**Maximum atomic spin moment and volume per atom across crystals that contain hafnium, calculated values**

The maximum atomic spin moment and volume per atom of 12 crystals that contain hafnium are tabulated below. I obtained them from calculations with PBE, carried out in VASP 6.6.1.

| crystal | structure | max. spin moment of an atom (μB) | volume per atom (Å³) |
|---|---|---|---|
| Hf4Ni7Ge6 | Im-3m | 0.0 | 14.6 |
| Hf2Ni12P7 | P-6 | 0.0 | 11.9 |
| Hf9FeRe3Sb | P6_3/mmc | 1.0 | 20.2 |
| Hf4Ni3As8 | P-4m2 | 0.0 | 17.0 |
| Hf2Fe3Ge | P6_3/mmc | 1.7 | 14.5 |
| HfTiMn3Fe | P6_3/mmc | 0.0 | 13.2 |
| HfCo4As2 | Pmn2_1 | 0.9 | 13.2 |
| Hf3CoAu5 | R-3 | 1.5 | 18.2 |
| Hf3Ni4Ge4 | Immm | 0.0 | 15.0 |
| Hf10FeSb5 | I422 | 1.6 | 21.0 |
| ZrHf2Fe6Ni3 | R-3m | 2.0 | 13.5 |
| LiHfFeO4 | I-4m2 | 3.8 | 11.6 |

There is no consistent pattern linking maximum atomic spin moment to volume per atom among these entries. I cannot judge from these calculations whether each of these crystals can be made. Some exist only as calculated structures on paper.